Computed distance to the site's neighbours and density of states near the Fermi level for point defects in crystals that contain aluminium

Below are 8 point defects in crystals that contain aluminium with their distance to the site's neighbours and density of states near the Fermi level. All values were calculated with LDA using SIESTA 5.4.2.

```
crystal     crystal structure                                              defect  mean distance to neighbours (Å)  DOS within 0.4 eV of the Fermi level (states/eV per atom)
Al3Ni                   P-6m2                                              25% Cu                             2.47                                                       0.41
Zr2AlN               P6_3/mmc                                             12.5% O                             2.26                                                       0.38
AlAgTe2                  R-3m                          Sb-doped, cell of 28 atoms                             2.81                                                       0.37
AlNi2As                Pmn2_1   12.5% Zn, −0.8% biaxial strain in the (001) plane                             2.53                                                       0.36
ZrAl3                  I4/mmm                                            16.7% Zn                             2.86                                                       0.30
Ti4AlRu5               P4/mmm                                              25% Hf                             2.86                                                       0.30
Al3NiRu2                 Cmmm  12.5% Au, +0.75% biaxial strain in the (001) plane                             2.75                                                       0.25
AlAgSb4O12               P2/m                                            12.5% Sn                             2.08                                                       0.14
```

The highest density of states near the Fermi level in the table belongs to Al3Ni with 25% Cu, at 0.41 states/eV per atom, and the lowest density of states near the Fermi level belongs to AlAgSb4O12 with 12.5% Sn, at 0.14 states/eV per atom. In this table, the density of states near the Fermi level and the distance to the site's neighbours don't seem to be related in any clear way.